The following data cover 17 crystals of four elements. Their Young's modulus, elastic constant C44 and mean nearest-neighbour distance were calculated with PET-OMat-S, using UPET. Whether every crystal listed here can actually be made is not established by these calculations. Some are known only on paper.

| crystal | structure | Young's modulus (GPa) | C44 (GPa) | mean nearest-neighbour distance (Å) |
|---|---|---|---|---|
| HfTaAl3C4 | P-6m2 | 342.4 | 157.4 | 2.080 |
| LuMnCoO4 | R3m | 150.4 | 63.4 | 1.994 |
| Na2Al2SiGe | P4mm | 55.9 | 22.6 | 2.775 |
| LaSc2FeO6 | R3 | 157.4 | 55.8 | 2.097 |
| LaCeCo2Si2 | P4mm | 125.4 | 49.3 | 2.553 |
| Sr2ScVO6 | P4/mmm | 216.4 | 72.7 | 2.102 |
| Zr2Ta3CrN6 | P3m1 | 352.4 | 162.1 | 2.208 |
| NbMoSiC | P3m1 | 249.2 | 150.6 | 2.312 |
| ZrHfMoN3 | P3m1 | 240.1 | 177.0 | 2.213 |
| Ti3Ir3Si2Ge | P-62m | 214.5 | 83.4 | 2.508 |
| MnCoC2O6 | R-3 | 129.7 | 42.2 | 1.475 |
| TiCoNi3Si10 | R3m | 142.8 | 63.3 | 2.338 |
| NbAlPb2O6 | P4/mmm | 239.6 | 98.8 | 2.108 |
| CaLi4MgSi2 | R3m | 51.2 | 19.2 | 2.646 |
| Al3CoCuPt | P4mm | 104.2 | 92.5 | 2.553 |
| Nb4WCN4 | R3m | 261.2 | 146.8 | 2.190 |
| ZrHf2TiN4 | I4/mmm | 346.7 | 107.9 | 2.226 |

Where the elastic constant C44 is higher, the Young's modulus is generally higher too. Al3CoCuPt is an exception: its elastic constant C44 is higher than that of LaSc2FeO6 (92.5 GPa against 55.8 GPa), yet its Young's modulus is lower (104.2 GPa against 157.4 GPa).

The 4 crystals that contain nitrogen have a mean elastic constant C44 of 148.4 GPa, against 74.7 GPa for the rest. The elastic constant C44 ranges from 19.2 GPa for CaLi4MgSi2 to 177.0 GPa for ZrHfMoN3.